# Crystals of space group Cm and their calculated minimum direct gap, volume per atom and density

The table summarizes the minimum direct gap, volume per atom and density computed for 7 crystals of space group Cm, using the PBE+D3(BJ) method as implemented in VASP. The mean atomic mass column is determined by the formula of each crystal, not by the calculations.

| crystal | mean atomic mass (u) | minimum direct gap (eV) | volume per atom (Å³) | density (g/cm³) |
|---|---|---|---|---|
| AlB2N3 | 15 | 2.279 | 9.302 | 2.7 |
| Mo4Se5S3 | 73 | 1.191 | 18.816 | 6.4 |
| GaInTeSe | 98 | 0.286 | 29.636 | 5.5 |
| BiSb3Te3Se3 | 119 | 0.167 | 29.369 | 6.8 |
| BiPN2Cl4 | 51 | 1.005 | 25.038 | 3.4 |
| Sb4AsTe4Br | 115 | 0.255 | 30.285 | 6.3 |
| HfPt2Se5S | 111 | 0.677 | 21.389 | 8.6 |

- The upper end of the volume per atom range is occupied by Sb4AsTe4Br (30.285 Å³) and the lower end by AlB2N3 (9.302 Å³).
- As a general tendency, crystals whose volume per atom is larger have a smaller minimum direct gap.
- An exception is provided by GaInTeSe and BiSb3Te3Se3: GaInTeSe has the larger volume per atom (29.636 Å³ against 29.369 Å³), yet its minimum direct gap is larger (0.286 eV against 0.167 eV).
- The 3 crystals that contain tellurium show a mean volume per atom of 29.763 Å³, compared with 18.636 Å³ for the remaining ones.